## Values of densities of states near the Fermi level for a set of crystals that contain rhenium

Here are 14 crystals that contain rhenium with their densities of states near the Fermi level, calculated with PBE using GPAW. Relaxation of the structures was done earlier, with PBEsol. As for the mean atomic mass, that is taken from the formula rather than calculated.

```
crystal,structure,DOS within 0.2 eV of the Fermi level (states/eV per atom),mean atomic mass (u)
TaRe2,I4/mmm,0.669,184.46
TiTaRe2,Pmmm,0.491,150.31
Re3B,Cmcm,0.548,142.36
GaCoRe2,Heusler,1.347,125.27
TaReAs3,Cm,0.362,118.39
LuAlNiRe,F-43m,0.800,111.71
LaRe2SiC,Cmcm,0.476,110.29
ZrVRe,Imma,0.592,109.46
YRe2SiC,Cmcm,0.426,100.28
TiVRe,Imma,0.497,95.01
ScRe2SiC,Cmcm,0.451,91.49
FeReS4,P2/m,0.315,61.72
MnReS4,P2/m,0.347,61.56
CrReS4,P2/m,0.374,61.07
```

The highest density of states near the Fermi level belongs to GaCoRe2 (1.347 states/eV per atom), while FeReS4 has the lowest (0.315 states/eV per atom). Crystals with a higher mean atomic mass mostly have a higher density of states near the Fermi level as well, though not in every case. Against this, TaReAs3 has a higher mean atomic mass than TiVRe (118.39 u against 95.01 u), while its density of states near the Fermi level is lower: 0.362 states/eV per atom against 0.497 states/eV per atom. Down the group, the density of states near the Fermi level shows no steady trend: ScRe2SiC 0.451 states/eV per atom, YRe2SiC 0.426 states/eV per atom, LaRe2SiC 0.476 states/eV per atom. Averaged over the 3 crystals that contain sulfur, the density of states near the Fermi level comes to 0.345 states/eV per atom. For the rest it is 0.605 states/eV per atom.